Using GPAW, the formation energies of 11 crystals that contain platinum were calculated with PBEsol. The results are tabulated below. No calculation is involved in the mean atomic mass, which is fixed by the formula.

| crystal | structure | mean atomic mass (u) | formation energy (eV/atom) |
|---|---|---|---|
| NiCu8Ag6Pt | Pm | 88 | 0.07 |
| Cd4Pt | Ccce | 129 | −0.02 |
| NiCu6Pt | P4/mmm | 79 | −0.05 |
| Pd3Pt5Mo4 | C2 | 140 | −0.31 |
| Mg2Pt | antifluorite | 81 | −0.55 |
| Pd2Pt2SiGe | Pmmm | 117 | −0.56 |
| Ni4Pt3IrSi8 | Pm | 77 | −0.64 |
| Pd2Pt6Si7Ge | Pm | 103 | −0.67 |
| Al7Ni5Pt2 | P2/m | 62 | −0.74 |
| La2PtSnO6 | R-3 | 69 | −2.13 |
| BaY2PtO5 | Immm | 66 | −2.44 |

At the top of the range in formation energy stands NiCu8Ag6Pt with 0.07 eV/atom. At the bottom stands BaY2PtO5 with −2.44 eV/atom. In general, the mean atomic mass is higher where the formation energy is higher. Not all crystals follow this pattern. For NiCu8Ag6Pt, the formation energy is 0.07 eV/atom and thus higher than the −0.31 eV/atom of Pd3Pt5Mo4, while the mean atomic mass of NiCu8Ag6Pt (88 u) is lower than that of Pd3Pt5Mo4 (140 u). It is not shown by these calculations whether all of the crystals can be made. Some are known only on paper.